Using UPET 0.3.1, the minimum optical phonon frequency, Poisson's ratio and shear modulus of the 9 crystals of space group P2/m collected in this table were computed with PET-MAD-S 1.6.

```
crystal    min. optical phonon at Γ (cm⁻¹)  Poisson's ratio  shear modulus (GPa)
Cu3Au5Sn8                               36            0.363                   25
CaZn2AsP                               -44            0.308                   26
AgAuPt2                                 64            0.377                   46
NbMo5                                  118            0.275                   90
Y2ScGaN4                               -89            0.262                   97
TiCrRu2O8                              122            0.287                  121
Zr2TiMoN4                             -187            0.280                  127
Zr3Hf3CN5                              105            0.228                  141
NbMo3N4                               -217            0.249                  173
```

At the upper end of the range of minimum optical phonon frequency lies TiCrRu2O8 with 122 cm⁻¹, and at the lower end NbMo3N4 with -217 cm⁻¹. For these entries, knowing the minimum optical phonon frequency does not allow the shear modulus to be judged in any clear way.

A negative frequency in the phonon table stands for an imaginary mode. Where one occurs, the structure is not stable in the form considered.